For this exercise I calculated the band gaps of 11 crystals of space group I-4m2 that contain sulfur with LAK, running VASP, and collected the results in the table below. The crystal structures come from an earlier relaxation with PBEsol. I did not calculate the mean atomic mass. It comes directly from the chemical formula.

```
crystal    band gap (eV)  mean atomic mass (u)
GeSb2S4              0.0                  63.5
Zn2CdS3              2.7                  56.6
In2CuPS2             0.6                  64.7
In2CuAsS2            0.2                  72.0
MgZn2Se2S            3.0                  57.5
Zn2CdSe2S            2.1                  72.2
Zn2HgSe2S            1.3                  86.9
Mg2CdS3              3.4                  42.9
Zn5TeS4              1.9                  58.3
Zn7Se2S5             2.9                  55.4
In2CuSbS2            0.0                  79.8
```

Crystals with a larger band gap mostly have a lower mean atomic mass. Among the exceptions I count Zn2HgSe2S and GeSb2S4. Here the crystal with the larger band gap, Zn2HgSe2S (1.3 eV against 0.0 eV), has the higher mean atomic mass (86.9 u against 63.5 u). The 3 crystals that contain indium have a mean band gap of 0.3 eV. For the others the mean is 2.2 eV. Moving one element down its group gives In2CuPS2 0.6 eV, In2CuAsS2 0.2 eV, In2CuSbS2 0.0 eV. The band gap decreases throughout.

Whether all of these crystals can be made is not something these calculations show. Some of them exist only on paper.